I used VASP 6.6.1 with PBEsol to calculate the elastic constant C11, longitudinal speed of sound, density of states at the Fermi level and Poisson's ratio of the 13 crystals with the rock-salt structure in this table.

| crystal | C11 (GPa) | longitudinal speed of sound (km/s) | DOS at the Fermi level (states/eV per atom) | Poisson's ratio |
|---|---|---|---|---|
| SiGe | 193 | 5.2 | 0.45 | 0.36 |
| ScP | 242 | 7.5 | 0.13 | 0.24 |
| HgTe | 102 | 2.9 | 0.56 | 0.35 |
| AlP | 207 | 7.6 | 0.34 | 0.31 |
| NiS | 311 | 6.2 | 0.65 | 0.34 |
| ScSb | 169 | 4.6 | 0.18 | 0.28 |
| InN | 288 | 6.1 | 0.01 | 0.26 |
| TaC | 769 | 6.7 | 0.32 | 0.23 |
| FeO | 316 | 6.6 | 0.58 | 0.39 |
| ScAs | 215 | 5.8 | 0.13 | 0.24 |
| CdTe | 102 | 3.4 | 0.50 | 0.33 |
| ScN | 427 | 10.0 | 0.03 | 0.19 |
| TiC | 556 | 10.2 | 0.15 | 0.21 |

I get the highest density of states at the Fermi level for NiS, at 0.65 states/eV per atom, and the lowest density of states at the Fermi level for InN, at 0.01 states/eV per atom. As a rule in this table, a higher density of states at the Fermi level goes together with a higher Poisson's ratio. An exception is TiC: its density of states at the Fermi level is higher than that of InN (0.15 states/eV per atom against 0.01 states/eV per atom), yet its Poisson's ratio is lower (0.21 against 0.26). The 4 crystals that contain scandium have a mean density of states at the Fermi level of 0.12 states/eV per atom, the others one of 0.40 states/eV per atom.